Values of elastic constant C44, lattice parameter a and Young's modulus for a set of crystals of the Cu3Au type

We look at 7 crystals of the Cu3Au type in this table. The columns hold the elastic constant C44, lattice parameter a and Young's modulus. Every value was calculated with UPET using PET-MAD-S 1.6.

| crystal | C44 (GPa) | a (Å) | Young's modulus (GPa) |
|---|---|---|---|
| NaCd3 | 14.26 | 4.496 | 33 |
| CaBi3 | 13.82 | 4.967 | 17 |
| TaIr3 | 240.73 | 3.903 | 499 |
| TaRh3 | 172.83 | 3.868 | 359 |
| NaSn3 | 18.64 | 4.707 | 43 |
| LuPd3 | 60.47 | 4.052 | 140 |
| TaRu3 | 145.71 | 3.877 | 217 |

For this set the two orders agree fully. Each crystal holds the same rank by elastic constant C44 as by Young's modulus.